## Maximum atomic spin moment and volume per atom of crystals of space group P3m1: calculated values

The table lists the calculated maximum atomic spin moment and volume per atom of 9 crystals of space group P3m1, obtained at the PBEsol level with VASP. Unlike the other columns, the mean atomic mass required no calculation beyond the formula.

\begin{tabular}{lrrr}
\hline
crystal & max. spin moment of an atom (μB) & volume per atom (Å³) & mean atomic mass (u) \\
\hline
Zn5CoO6 & 2.517 & 11.762 & 40 \\
Cu2NCl & 0.196 & 14.087 & 44 \\
Co3Ni2Pd & 1.765 & 11.239 & 67 \\
ZnCoTeO & 2.160 & 17.081 & 67 \\
Co7Cu2Ag3 & 1.689 & 12.259 & 72 \\
Co2Cu2PtIr & 1.735 & 12.438 & 105 \\
EuSiSb2 & 6.728 & 30.957 & 106 \\
EuGeSb2 & 6.691 & 32.385 & 117 \\
FePb2TeSe2 & 3.141 & 25.418 & 126 \\
\hline
\end{tabular}

Among these crystals, EuGeSb2 had the largest volume per atom, at 32.385 Å³, and Co3Ni2Pd the smallest, at 11.239 Å³. Where the volume per atom was larger, the mean atomic mass was usually higher too. A counterexample came from Cu2NCl and Co7Cu2Ag3: with 14.087 Å³ the volume per atom of Cu2NCl was larger than the 12.259 Å³ of Co7Cu2Ag3, but its mean atomic mass of 44 u was lower than 72 u. A similar departure appeared when ZnCoTeO was set beside Co2Cu2PtIr. Although the volume per atom of ZnCoTeO was larger, at 17.081 Å³ to 12.438 Å³, its mean atomic mass was lower, at 67 u against 105 u. For the 5 crystals that contain cobalt, the average volume per atom was 12.956 Å³. The remaining crystals averaged 25.712 Å³.